**Mean nearest-neighbour distance and density of states near the Fermi level of crystals that contain tantalum**

Below are mean nearest-neighbour distance and density of states near the Fermi level of 7 crystals that contain tantalum. They come from LDA calculations run in VASP 6.6.1.

\begin{tabular}{lrr}
\hline
crystal & mean nearest-neighbour distance (Å) & DOS within 0.2 eV of the Fermi level (states/eV per atom) \\
\hline
HfTaAlN3 (P3m1) & 2.1040 & 0.192 \\
TaCu (WC type) & 2.7372 & 0.623 \\
Ti2TaCo3 (P4/mmm) & 2.4795 & 0.900 \\
TaNb2C3 (Immm) & 2.2077 & 0.326 \\
ZrTa3AlC5 (R3m) & 2.2040 & 0.224 \\
TaMo4 (Fmmm) & 2.6911 & 0.519 \\
TaWCN (Pmn2\_1) & 2.1765 & 0.100 \\
\hline
\end{tabular}

On the whole, the density of states near the Fermi level follows the mean nearest-neighbour distance upward. The tendency does not hold for TaCu and Ti2TaCo3. TaCu has a larger mean nearest-neighbour distance (2.7372 Å vs. 2.4795 Å). Its density of states near the Fermi level is nonetheless lower (0.623 states/eV per atom vs. 0.900 states/eV per atom).

Calculations of this kind do not show whether all of these crystals can be made. Some exist only on paper.